Table: Fermi velocity and density of states near the Fermi level of crystals of space group Pmm2

Using VASP 6.6.1 at the TPSS level, we calculated the Fermi velocity and density of states near the Fermi level of 7 crystals of space group Pmm2. The values are listed below. Each crystal structure was first relaxed with r2SCAN, and the calculations were then performed on the relaxed structures.

| crystal | mean Fermi velocity (×10⁵ m/s) | DOS within 0.2 eV of the Fermi level (states/eV per atom) |
|---|---|---|
| PtRh2Mo | 3.473 | 1.062 |
| LuYZrTa | 2.421 | 1.050 |
| TiNbCN | 2.559 | 0.761 |
| NbVCN | 2.673 | 0.714 |
| TaNbCN | 3.610 | 0.549 |
| TiMoSi2 | 5.238 | 0.459 |
| BaPbNCl | 3.827 | 0.276 |

At the top of the range for density of states near the Fermi level is PtRh2Mo, with 1.062 states/eV per atom. At the bottom is BaPbNCl, with 0.276 states/eV per atom. On the whole, the density of states near the Fermi level is lower where the Fermi velocity is higher. Compare PtRh2Mo with TiNbCN: PtRh2Mo has the higher Fermi velocity (3.473 ×10⁵ m/s against 2.559 ×10⁵ m/s) but the higher density of states near the Fermi level (1.062 states/eV per atom against 0.761 states/eV per atom). Of the crystals in the table, 4 contain nitrogen. Their mean density of states near the Fermi level is 0.575 states/eV per atom, whereas that of the rest is 0.857 states/eV per atom.

These results do not show whether each crystal can be made, and a number of them are purely hypothetical.